## Table of computed formation energy, band gap and mean nearest-neighbour distance for crystals of space group C2/m

Listed below are 9 crystals of space group C2/m together with their formation energy, band gap and mean nearest-neighbour distance. These quantities were computed with r2SCAN+D3(BJ), and the calculations were run in VASP.

```
crystal       formation energy (eV/atom)  band gap (eV)  mean nearest-neighbour distance (Å)
HgSbAs                             0.111           0.00                               2.6794
Sb2AsTeSe                         -0.108           0.00                               2.6604
Bi2Sb2Te3Se3                      -0.272           0.18                               2.8961
TaPt2S6                           -0.669           0.00                               2.4000
In4Se3S                           -0.681           0.97                               2.5996
WMoSe4                            -0.685           1.03                               2.5262
Zn3Bi2S2Cl8                       -1.080           3.04                               2.5350
NbBr4                             -1.279           1.07                               2.5330
Hf2SnS6                           -1.423           1.04                               2.5204
```

The crystals WMoSe4 and Hf2SnS6 are almost equal in band gap (1.03 eV and 1.04 eV) but distinctly different in formation energy (-0.685 eV/atom and -1.423 eV/atom). Crystals with a larger band gap generally have a lower formation energy, although the relation is not strict. One deviation concerns Zn3Bi2S2Cl8 and Hf2SnS6. The band gap is larger for Zn3Bi2S2Cl8, at 3.04 eV against 1.04 eV, but the formation energy of Zn3Bi2S2Cl8, -1.080 eV/atom, is higher than that of Hf2SnS6, -1.423 eV/atom. Among the crystals in the table, 3 contain antimony. Their mean band gap is 0.06 eV, compared with 1.19 eV for the remainder.